For 10 crystals of space group C2, the Young's modulus and Poisson's ratio were computed with SevenNet-0, using SevenNet 0.13.0. The results are given in the table.

```
crystal         Young's modulus (GPa)  Poisson's ratio
Li2Ga2TeSe3                        31             0.32
Zn3Cd6HgTe8Se2                     29             0.37
CdSi2GeO7                         160             0.33
LiAlSiGeO6                        153             0.28
CdSi2PbO7                         118             0.33
YScTaNbO8                         149             0.33
CdSi2SnO7                         149             0.33
MgGa2Te2Se2                        31             0.31
Fe2TeSO8F2                         72             0.23
Li2Ga2TeO3                         43             0.34
```

Knowing the Young's modulus of a crystal in this table tells you little about its Poisson's ratio. The Poisson's ratio ranges from 0.23 for Fe2TeSO8F2 to 0.37 for Zn3Cd6HgTe8Se2. The 4 crystals that contain cadmium have a mean Poisson's ratio of 0.34, compared with 0.30 for the others.